Calculated distance to the site's neighbours, change in volume per atom and substitution energy for point defects in crystals that contain sulfur

This file holds distance to the site's neighbours, change in volume per atom and substitution energy for 8 point defects in crystals that contain sulfur. The values come from PBEsol calculations run in the unnamed plane-wave code.

```
crystal,crystal structure,defect,mean distance to neighbours (Å),change in volume (%),substitution energy (eV)
KLuS2,C2/m,"P-doped, −1.5% biaxial strain in the (10-10) plane, cell of 36 atoms",2.7034,0.401,3.398
BaNbS3,P6_3/mmc,"Bi-doped, cell of 30 atoms",2.7318,4.968,3.040
Zn5TeSe2S2,Imm2,"P-doped, cell of 30 atoms",2.2847,-0.919,1.774
In4CdSb4S,R3m,"Ge-doped, cell of 30 atoms",2.6054,-1.401,0.896
OsS2,Pa-3,"P-doped, cell of 48 atoms",2.3144,0.269,0.756
TiSnS4,Imma,"Ga-doped, cell of 36 atoms",2.4787,-1.768,0.232
Ta3S5,P1,"Nb-doped, cell of 32 atoms",2.4427,0.192,-0.167
GeS2,Fdd2,"Si-doped, cell of 36 atoms",2.1449,-0.114,-0.965
```

Among these crystals, the substitution energy of P-doped KLuS2 is highest, at 3.398 eV. The substitution energy of Si-doped GeS2 is lowest, at -0.965 eV. In most cases, the substitution energy is higher where the distance to the site's neighbours is larger. This is a tendency, not a rule. One exception is Ga-doped TiSnS4. It has a larger distance to the site's neighbours than P-doped Zn5TeSe2S2 (2.4787 Å against 2.2847 Å), but its substitution energy is lower (0.232 eV against 1.774 eV). All defects carry no charge. Atoms are exchanged with the pure elements when computing the energies.